# Bulk modulus, density, shear modulus and mean nearest-neighbour distance across a set of crystals that contain lithium

For this report, 10 crystals that contain lithium were studied. Their bulk modulus, density, shear modulus and mean nearest-neighbour distance, as calculated with MACE-MPA-0+D3(BJ) in MACE, are shown in the table. Whether all of these crystals can be made is not something these calculations can show. Some of them exist only on paper.

| crystal | structure | bulk modulus (GPa) | density (g/cm³) | shear modulus (GPa) | mean nearest-neighbour distance (Å) |
|---|---|---|---|---|---|
| SrLi2TaNbO7 | I4mm | 118.43 | 5.595 | 73 | 2.0405 |
| LiInSn2O6 | Pmm2 | 93.82 | 5.422 | 25 | 2.0143 |
| CaLiGeHO4 | P2_1 | 81.56 | 3.322 | 47 | 1.6375 |
| CaLiSnHO4 | P2_1 | 73.02 | 3.811 | 38 | 1.7143 |
| Li3NO4 | Pnma | 65.92 | 2.235 | 37 | 1.5926 |
| Li2SnS3 | Cmc2_1 | 36.89 | 2.978 | 15 | 2.3763 |
| Li2PdH4 | I4/mmm | 34.19 | 3.292 | 16 | 1.8040 |
| LiHO | P4/nmm | 31.31 | 1.494 | 12 | 1.3008 |
| KNaLi2Te2 | Pmma | 26.82 | 3.558 | 12 | 2.9342 |
| KNaLi2Te2 | Pccm | 26.64 | 3.568 | 13 | 2.9335 |

As a rough trend, the bulk modulus is higher for crystals whose shear modulus is higher. An exception is CaLiSnHO4: its shear modulus is higher than that of LiInSn2O6 (38 GPa against 25 GPa), yet its bulk modulus is lower (73.02 GPa against 93.82 GPa).